Computed effective electron mass, lattice parameter b and minimum direct gap for crystals of space group P1 that contain sulfur

The effective electron mass, lattice parameter b and minimum direct gap shown here for 11 crystals of space group P1 that contain sulfur were not measured but calculated, with r2SCAN as implemented in VASP 6.6.1.

| crystal | electron mass (mₑ) | b (Å) | minimum direct gap (eV) |
|---|---|---|---|
| CdHg5S6 | 0.46 | 7.388 | 1.6 |
| Ag4SiGeS6 | 0.21 | 6.659 | 1.3 |
| MgAg2HgAs2S6 | 0.53 | 6.574 | 1.8 |
| Li4SiGeS6 | 1.30 | 6.526 | 3.1 |
| Pt8SeS7 | 0.69 | 6.509 | 0.4 |
| ZnAg2HgAs2S6 | 0.57 | 6.508 | 1.9 |
| Zr3HfS8 | 0.68 | 6.366 | 1.3 |
| MgTiS3 | 0.80 | 6.122 | 0.4 |
| GeSnSeS3 | 0.38 | 5.923 | 2.4 |
| ZrZnCu2Se3S | 0.60 | 5.643 | 1.4 |
| ZnCu2SiSe3S | 0.16 | 5.489 | 1.3 |

Separating the 3 crystals that contain germanium from the others gave a mean minimum direct gap of 2.3 eV for the former and 1.3 eV for the latter. No clear relation between the minimum direct gap and the lattice parameter b was evident in this table.